This table presents the elastic constant C44, bulk modulus and shear modulus of 18 crystals of space group P4/mmm. The values were computed with SevenNet-l3i5 using SevenNet. The column for mean atomic mass follows from the formula of each crystal and does not depend on the calculations.

<table>
<tr><th>crystal</th><th>C44 (GPa)</th><th>bulk modulus (GPa)</th><th>shear modulus (GPa)</th><th>mean atomic mass (u)</th></tr>
<tr><td>NbAlRu2</td><td>98.22</td><td>252.78</td><td>68.0</td><td>81</td></tr>
<tr><td>TaCo2Rh</td><td>82.12</td><td>217.55</td><td>58.9</td><td>100</td></tr>
<tr><td>La2TiRuO6</td><td>23.27</td><td>190.94</td><td>38.7</td><td>52</td></tr>
<tr><td>AlCuRh2</td><td>113.44</td><td>180.35</td><td>75.6</td><td>74</td></tr>
<tr><td>Ni3RuSi8</td><td>40.30</td><td>174.47</td><td>25.3</td><td>42</td></tr>
<tr><td>Sr2CaHf3O9</td><td>68.21</td><td>166.00</td><td>91.5</td><td>60</td></tr>
<tr><td>LaSiB12</td><td>12.51</td><td>162.89</td><td>46.1</td><td>21</td></tr>
<tr><td>ScVNi2</td><td>53.45</td><td>161.97</td><td>39.9</td><td>53</td></tr>
<tr><td>Al4Co15</td><td>96.50</td><td>158.18</td><td>51.3</td><td>52</td></tr>
<tr><td>VCu2Ge</td><td>59.17</td><td>156.32</td><td>38.9</td><td>63</td></tr>
<tr><td>Ba2TiRuO6</td><td>87.54</td><td>156.27</td><td>82.2</td><td>52</td></tr>
<tr><td>Ti2CuPt</td><td>51.43</td><td>153.64</td><td>19.4</td><td>89</td></tr>
<tr><td>ScVCu2</td><td>61.15</td><td>125.53</td><td>40.8</td><td>56</td></tr>
<tr><td>Mg3BN3</td><td>31.79</td><td>109.71</td><td>50.3</td><td>18</td></tr>
<tr><td>SnPbSO2</td><td>26.67</td><td>96.04</td><td>49.6</td><td>78</td></tr>
<tr><td>MnCrS2</td><td>26.08</td><td>75.51</td><td>34.9</td><td>43</td></tr>
<tr><td>TlBiSeO</td><td>12.87</td><td>70.53</td><td>19.9</td><td>127</td></tr>
<tr><td>NaAu2N</td><td>4.58</td><td>69.10</td><td>18.4</td><td>108</td></tr>
</table>

A higher shear modulus is usually accompanied by a higher elastic constant C44 in this table. Not every pair follows the trend. LaSiB12, whose shear modulus is higher than that of Ti2CuPt (46.1 GPa versus 19.4 GPa), has an elastic constant C44 of 12.51 GPa, which is lower than the 51.43 GPa found for Ti2CuPt. A mean elastic constant C44 of 102.72 GPa is found for the 3 entries that contain aluminium, against 42.74 GPa for the rest of the table.